Calculated values of volume per atom and band gap for crystals that contain oxygen

We calculate the volume per atom and band gap of 14 crystals that contain oxygen with r2SCAN+D3(BJ)-ATM in the unnamed code, and the table below gives the results.

| crystal | structure | volume per atom (Å³) | band gap (eV) |
|---|---|---|---|
| MgSnO3 | R-3 | 11.203 | 3.6 |
| TiO2 | P4_2/mnm | 10.346 | 2.2 |
| CaPdS2O | Cmcm | 17.233 | 0.0 |
| BaCaNb2O6 | P4/mmm | 13.180 | 0.0 |
| YTaO4 | P2/c | 12.182 | 4.6 |
| Cu2O | Pn-3m | 12.629 | 0.8 |
| Ba3Ti2SnO9 | Cmmm | 13.105 | 2.7 |
| Ti2NbWO8 | Cm | 11.670 | 0.0 |
| WSi3O8 | Immm | 8.656 | 0.2 |
| CdGeO3 | R-3 | 11.253 | 2.4 |
| MgZrTiO5 | Cmc2_1 | 12.322 | 3.8 |
| HfTi3O8 | Immm | 10.882 | 2.4 |
| Ba4ZrTi3O12 | Im-3m | 13.169 | 2.4 |
| MgSnO2 | P4_2mc | 16.977 | 1.3 |

No clear tendency connects band gap and volume per atom in the table.